LDA calculations in GPAW give the electron affinity and minimum direct gap shown below for 7 films with (010) faces that contain nitrogen. Prior to these runs, each structure was relaxed with PBEsol.

| crystal | crystal structure | film | electron affinity (eV) | minimum direct gap (eV) |
|---|---|---|---|---|
| Si2GeN4(010) | P2_1/m | 4.5 Å | 5.4 | 0.72 |
| Ge2N2O(010) | Cmc2_1 | 8.7 Å | 4.9 | 1.82 |
| ZnGeN2(010) | Pna2_1 | 9.6 Å | 4.7 | 1.71 |
| SiGeN2O(010) | Cc | 5.6 Å | 4.3 | 2.24 |
| AlBAsN(010) | Cm | 5.3 Å | 4.0 | 1.26 |
| Sc2AlIn3N6(010) | – | 10 Å, N at the surface | 3.9 | 0.42 |
| ScAlN2(010) | Pmmn | 4.4 Å | 2.8 | 1.43 |

In this set, the electron affinity does not follow the minimum direct gap in any clear way. Of all entries, SiGeN2O(010) has the largest minimum direct gap, at 2.24 eV, and Sc2AlIn3N6(010) the smallest, at 0.42 eV.